**A table of density of states near the Fermi level and surface energy for films with (111) faces**

For 7 films with (111) faces, the density of states near the Fermi level and surface energy given below were calculated with LDA in GPAW.

```
crystal     crystal structure    film  DOS within 0.2 eV of the Fermi level (states/eV per atom)  surface energy (J/m²)
In(111)                   fcc  10.7 Å                                                       0.39                  0.438
Mg3Cd(111)         Cu3Au type  10.0 Å                                                       0.46                  0.637
Al(111)                   fcc  14.0 Å                                                       0.46                  0.970
CoSi2(111)           fluorite  18.3 Å                                                       0.47                  1.802
Nb(111)                   bcc   5.6 Å                                                       0.84                  2.727
MnPt3(111)         Cu3Au type   8.9 Å                                                       1.11                  2.179
Ni(111)                   fcc  13.8 Å                                                       1.69                  2.521
```

Ordered by density of states near the Fermi level, the crystals fall roughly into the same order of surface energy. MnPt3(111) is an exception: its density of states near the Fermi level is higher than that of Nb(111) (1.11 states/eV per atom against 0.84 states/eV per atom), yet its surface energy is lower (2.179 J/m² against 2.727 J/m²). The lowest surface energy, 0.438 J/m², belongs to In(111), and the highest, 2.727 J/m², to Nb(111).